The following table gives calculated values of the defect formation energy, maximum atomic spin moment and gap between filled and empty levels for 7 boron vacancies. All calculations were carried out with PBE in VASP.

```
crystal,crystal structure,defect,defect formation energy (eV),max. spin moment of an atom (μB),gap between filled and empty levels (eV)
BPO4,I-4,"B vacancy, cell of 29 atoms",11.215,0.485,0.65
BN,wurtzite,"B vacancy, cell of 47 atoms",5.366,0.430,0.48
GaBO3,R-3c,"B vacancy, cell of 39 atoms",10.223,0.701,0.21
Na3BN2,P2_1/c,"B vacancy, cell of 23 atoms",4.614,0.453,0.07
CsBe2BO3F2,R32,"B vacancy, cell of 35 atoms",11.388,0.708,0.00
RbBe2BO3F2,R32,"B vacancy, cell of 35 atoms",11.379,0.708,0.00
KBe2BO3F2,R32,"B vacancy, cell of 35 atoms",11.368,0.708,0.00
```

In most cases, a crystal with a larger maximum atomic spin moment than another also had a higher defect formation energy. This did not hold for the B vacancy in GaBO3 and the B vacancy in BPO4. The maximum atomic spin moment of the B vacancy in GaBO3 was larger (0.701 μB against 0.485 μB), while its defect formation energy was lower (10.223 eV against 11.215 eV). Averaged over the 3 crystals that contain beryllium, the maximum atomic spin moment came to 0.708 μB, against 0.517 μB for the remaining crystals. Only neutral defects were considered, with energies defined for exchange of atoms with the pure elements.